The unnamed code was used with r2SCAN+rVV10 to calculate the outward shift of the neighbours and maximum atomic spin moment of the 11 point defects in crystals that contain nitrogen tabulated below.

| crystal | crystal structure | defect | mean outward shift of neighbours (Å) | max. spin moment of an atom (μB) |
|---|---|---|---|---|
| Sc3Ga2InN6 | Cm | Sc vacancy (site 2 of 3), cell of 23 atoms | 0.1 | 0.504 |
| Mg3BN3 | P4/mmm | Mg vacancy (4-fold site), cell of 55 atoms | 0.1 | 0.314 |
| Si3N4 | P6_3/m | Si vacancy, cell of 41 atoms | 0.1 | 0.681 |
| B6PN5 | P31m | B vacancy (next to 3 N), cell of 35 atoms | 0.3 | 0.202 |
| Sc3Al3GaIn4BN12 | P3 | In vacancy (site 3 of 4), cell of 23 atoms | 0.0 | 0.656 |
| Ge2SiN4 | R3m | Ge vacancy (6-fold site), cell of 27 atoms | 0.1 | 0.534 |
| BN | zinc blende | N vacancy, cell of 31 atoms | 0.1 | 0.070 |
| ScAl3Ga2N6 | Cm | N vacancy (site 3 of 6), cell of 35 atoms | 0.0 | 0.136 |
| ScAlN2 | P4/mmm | Sc vacancy, cell of 63 atoms | 0.0 | 0.487 |
| Al3Ga5N8 | P3m1 | Ga vacancy (site 5 of 5), cell of 47 atoms | 0.2 | 0.578 |
| Al2GaInN4 | P-42m | In vacancy, cell of 31 atoms | 0.0 | 0.511 |

Of the crystals listed, the N vacancy in BN has the smallest maximum atomic spin moment (0.070 μB) and the Si vacancy in Si3N4 the largest (0.681 μB). There is no discernible trend connecting maximum atomic spin moment with outward shift of the neighbours in this set. Taking only the 3 crystals that contain indium, the mean maximum atomic spin moment comes to 0.557 μB. The other crystals give a mean of 0.375 μB.